# Work function and density of states near the Fermi level of films with (100) faces

This page collects 12 films with (100) faces together with their work function and density of states near the Fermi level, which we calculated with PBE using GPAW 26.7.0 with local orbitals. These calculations start from structures that had already been relaxed with PBEsol.

| crystal | crystal structure | film | work function (eV) | DOS within 0.2 eV of the Fermi level (states/eV per atom) |
|---|---|---|---|---|
| TiSi(100) | Pnma | 12.9 Å | 2.917 | 0.52 |
| Zr3Cu2Rh(100) | Cmmm | 9.1 Å | 3.712 | 1.16 |
| Mn2As(100) | – | 7 Å, Mn at the surface | 4.071 | 0.72 |
| HfTiSi3Ge(100) | C2 | 6.5 Å | 4.131 | 0.54 |
| Mn3FeAs2(100) | – | 7 Å, Fe at the surface | 4.206 | 0.81 |
| Mn3CuAs2(100) | – | 7 Å, Cu at the surface | 4.265 | 0.66 |
| Si2C(100) | Imma | 7.7 Å | 4.297 | 0.29 |
| PtBi2(100) | I4/mmm | 8.5 Å | 4.299 | 0.49 |
| PtGe2(100) | Pnnm | 8.6 Å | 4.784 | 0.63 |
| Cu2GeSe3(100) | Imm2 | 6.0 Å | 4.792 | 0.42 |
| HgTe(100) | I-4m2 | 5.9 Å | 4.870 | 0.40 |
| OsB2(100) | Pmmn | 8.6 Å | 5.091 | 0.24 |

Crystals with a larger work function mostly have a lower density of states near the Fermi level, although the trend is not strict. One exception to this is Mn3FeAs2(100), which has a larger work function than TiSi(100) (4.206 eV against 2.917 eV), yet its density of states near the Fermi level of 0.81 states/eV per atom is higher than the 0.52 states/eV per atom of TiSi(100). The same happens with Mn3CuAs2(100) and HfTiSi3Ge(100): although the work function of Mn3CuAs2(100) is larger (4.265 eV compared with 4.131 eV), the density of states near the Fermi level of Mn3CuAs2(100) is higher, at 0.66 states/eV per atom against 0.54 states/eV per atom for HfTiSi3Ge(100). Although the work function of Mn3CuAs2(100) (4.265 eV) is almost equal to that of Si2C(100) (4.297 eV), the two crystals differ markedly in density of states near the Fermi level: 0.66 states/eV per atom against 0.29 states/eV per atom. The 3 crystals that contain silicon have a mean work function of 3.782 eV, while the others average 4.454 eV. The largest work function in the table belongs to OsB2(100) (5.091 eV), and the smallest to TiSi(100) (2.917 eV).